Density, formation energy and mean nearest-neighbour distance in crystals that contain bismuth

Calculations with vdW-DF-C09 in SIESTA 5.4.2 provide the density, formation energy and mean nearest-neighbour distance of the 17 crystals that contain bismuth compiled below.

| crystal | density (g/cm³) | formation energy (eV/atom) | mean nearest-neighbour distance (Å) |
|---|---|---|---|
| BiFeO3 (R3c) | 8.582 | -1.4568 | 2.0296 |
| TiAl2Bi3O9 (P4/mmm) | 8.533 | -2.3197 | 2.0529 |
| Sr2TaBiO6 (P2_1/c) | 7.385 | -2.7144 | 2.1446 |
| KNb2BiO6 (I-42m) | 6.790 | -2.4198 | 2.1500 |
| In3Ni8Bi (P-6m2) | 10.082 | 0.0711 | 2.5148 |
| Sc2BiSbS4 (C2) | 4.778 | -1.4311 | 2.5880 |
| LiBiS2 (Amm2) | 5.191 | -0.7690 | 2.5938 |
| ScBiS2 (C2/c) | 5.441 | -1.4679 | 2.6024 |
| AgBiS2 (Amm2) | 7.035 | -0.2888 | 2.6448 |
| In3Pd8Bi (P-6m2) | 11.429 | -0.3896 | 2.6857 |
| Li2BiSbS4 (Pmma) | 4.684 | -0.8602 | 2.6902 |
| YBi2SbS6 (Cm) | 5.475 | -0.9706 | 2.7045 |
| GeSnBi4Se8 (C2/m) | 7.192 | -0.4215 | 2.8775 |
| Bi2Se3 (R-3m) | 7.521 | -0.4240 | 2.9288 |
| BiSe (P-3m1) | 8.058 | -0.3535 | 2.9545 |
| Mg10AlBi (C2) | 2.918 | -0.0194 | 3.1056 |
| BiSbTe4 (C2/m) | 7.190 | -0.0702 | 3.1102 |

In most cases, the mean nearest-neighbour distance is larger where the formation energy is higher. In3Ni8Bi and YBi2SbS6 depart from this tendency. In3Ni8Bi has the higher formation energy (0.0711 eV/atom against -0.9706 eV/atom), yet its mean nearest-neighbour distance (2.5148 Å) is smaller than that of YBi2SbS6 (2.7045 Å). A mean formation energy of -2.2277 eV/atom is found for the 4 crystals that contain oxygen, against -0.5688 eV/atom for the rest.